Calculated product of resistivity and mean free path and density of states near the Fermi level of 12 crystals that contain niobium (PBEsol, the unnamed code).

\begin{tabular}{lrr}
\hline
crystal & resistivity × mean free path (×10⁻¹⁶ Ω m²) & DOS within 0.2 eV of the Fermi level (states/eV per atom) \\
\hline
TaNbVN3 (P-6) & 26.2 & 0.246 \\
NbVC (I-4m2) & 10.8 & 0.872 \\
HfNbC (R3m) & 10.7 & 0.646 \\
Nb3Al (Immm) & 9.3 & 0.997 \\
NbAlNiRu (P4mm) & 8.6 & 0.858 \\
Nb2CuRu (I4/mmm) & 7.7 & 0.766 \\
TiNb2Ru3 (P4/mmm) & 7.6 & 0.939 \\
NbC (rock salt) & 7.1 & 0.361 \\
NbRuMo2 (P4/mmm) & 6.9 & 1.032 \\
NbW (CsCl type) & 6.7 & 0.567 \\
HfNb2CN2 (I4/mmm) & 6.2 & 0.398 \\
Nb2W (P-3m1) & 5.9 & 0.889 \\
\hline
\end{tabular}

Here the product of resistivity and mean free path says little about the density of states near the Fermi level. Averaged over the 4 crystals that contain ruthenium, the density of states near the Fermi level is 0.899 states/eV per atom. Over the others it is 0.622 states/eV per atom.

Some of these crystals exist only on paper, and calculations of this kind do not show which can be made.